**Bulk modulus, formation energy and band gap calculated for crystals that contain phosphorus**

Here we turn to 8 crystals that contain phosphorus, whose bulk modulus, formation energy and band gap were calculated with PBE+D3. All calculations were made in CP2K 2026.2, and the table below sets out the results.

| crystal | structure | bulk modulus (GPa) | formation energy (eV/atom) | band gap (eV) |
|---|---|---|---|---|
| In3As2P | P3m1 | 55 | -0.2433 | 0.0 |
| In3As2P | Imm2 | 55 | -0.2516 | 0.0 |
| In2SbP | P-4m2 | 50 | -0.1519 | 0.0 |
| GaAlP2 | P4/mmm | 98 | -0.2262 | 0.0 |
| In6As4PN | Pmm2 | 59 | -0.1421 | 0.0 |
| SiP2 | Pa-3 | 113 | -0.1981 | 0.0 |
| Al5GaAsPN4 | P3 | 128 | -0.7973 | 0.6 |
| Bi4PBrO4 | C2/m | 51 | -0.7717 | 0.3 |

Between the band gap and the bulk modulus no clear relation can be seen in this table. Among the 4 crystals that contain indium, the mean bulk modulus is 55 GPa. The remaining crystals have a mean of 98 GPa. The highest bulk modulus in the table belongs to Al5GaAsPN4 (128 GPa), the lowest to In2SbP (50 GPa).